Minimum optical phonon frequency, maximum zone-centre phonon frequency without LO shift, lattice parameter a and density of states near the Fermi level of crystals of space group Pmmm that contain iridium

For 10 crystals of space group Pmmm that contain iridium, minimum optical phonon frequency, maximum zone-centre phonon frequency without LO shift, lattice parameter a and density of states near the Fermi level were calculated with PBEsol, using VASP. The table gives the results.

```
crystal   min. optical phonon at Γ (cm⁻¹)  max. phonon at Γ, no LO shift (cm⁻¹)  a (Å)  DOS within 0.2 eV of the Fermi level (states/eV per atom)
CoNiIrMo                               48                                240.74  3.632                                                      1.090
AlNiCuIr                               71                                375.85  2.976                                                      0.432
CoNiIrW                                76                                245.93  3.634                                                      0.728
CoIrRuW                                99                                220.04  3.711                                                      0.527
Ni2CuIr                               118                                259.71  2.578                                                      1.411
TaCoNiIr                              127                                257.33  3.671                                                      0.653
AlCoNiIr                              144                                343.28  3.585                                                      1.219
MnAlNiIr                              146                                362.40  3.186                                                      0.441
NbCoNiIr                              152                                254.89  3.667                                                      0.667
TiCoNiIr                              167                                265.84  3.634                                                      0.857
```

As a rule, where the maximum zone-centre phonon frequency without LO shift is higher, the lattice parameter a is smaller. Against the trend, TaCoNiIr has a higher maximum zone-centre phonon frequency without LO shift than CoNiIrMo, 257.33 cm⁻¹ against 240.74 cm⁻¹, and a lattice parameter a that is larger, 3.671 Å against 3.632 Å.